The values below are calculated with r2SCAN in VASP and cover the mean nearest-neighbour distance, density and density of states near the Fermi level of 6 crystals that contain carbon.

```
crystal	mean nearest-neighbour distance (Å)	density (g/cm³)	DOS within 0.2 eV of the Fermi level (states/eV per atom)
Zr3NbC4 (Pm-3m)	2.3247	6.85	0.197
Nb2Mo2CN3 (P3m1)	2.1807	8.43	0.366
Hf2NbC2N (P3m1)	2.2516	11.37	0.235
ZrHf3C2N2 (I4/mmm)	2.2857	11.64	0.212
Ti4Mo2CN (P-3m1)	2.2873	6.38	0.828
GeC (Pmma)	1.9226	5.74	0.188
```

With 2.3247 Å, Zr3NbC4 tops the table in mean nearest-neighbour distance, and GeC comes last with 1.9226 Å. Across the table, the density of states near the Fermi level does not follow the mean nearest-neighbour distance in any clear way. The density of states near the Fermi level separates ZrHf3C2N2 (0.212 states/eV per atom) clearly from Ti4Mo2CN (0.828 states/eV per atom), even though their values of mean nearest-neighbour distance are nearly equal at 2.2857 Å and 2.2873 Å.